Values of degree of spin polarisation near the Fermi level and net spin moment per atom in crystals of space group P-4m2

This entry gives the calculated degree of spin polarisation near the Fermi level and net spin moment per atom for 9 crystals of space group P-4m2, obtained with revTPSS in VASP. The calculations use crystal structures relaxed beforehand with another method, PBEsol. The formula gives the mean atomic mass directly. It is not an outcome of the calculations.

\begin{tabular}{lrrr}
\hline
crystal & mean atomic mass (u) & degree of spin polarisation (\%) & net moment per atom (μB) \\
\hline
Mn3Ga2Co3 & 60.1 & 2 & 1.621 \\
Mn3Co3Sn2 & 72.4 & 70 & 1.570 \\
MnFeNi3Pd3 & 75.8 & 41 & 1.242 \\
FeCoNi3Pd3 & 76.3 & 70 & 1.022 \\
Sc2MnFeSi2 & 42.8 & 33 & 0.535 \\
La2MnFeSi2 & 74.1 & 51 & 0.349 \\
TiCo3Pt3Mo & 113.2 & 20 & 0.188 \\
CeIn3Cd2Rh & 116.0 & 52 & 0.124 \\
CeIn3Hg2Rh & 141.2 & 54 & 0.120 \\
\hline
\end{tabular}

As a rule, the mean atomic mass is lower where the net spin moment per atom is larger, with some exceptions. Compared with Sc2MnFeSi2, Mn3Co3Sn2 has a larger net spin moment per atom (1.570 μB against 0.535 μB) and still a mean atomic mass that is higher (72.4 u against 42.8 u). Averaged over the 5 crystals that contain manganese, the net spin moment per atom is 1.063 μB. The remaining crystals average 0.363 μB.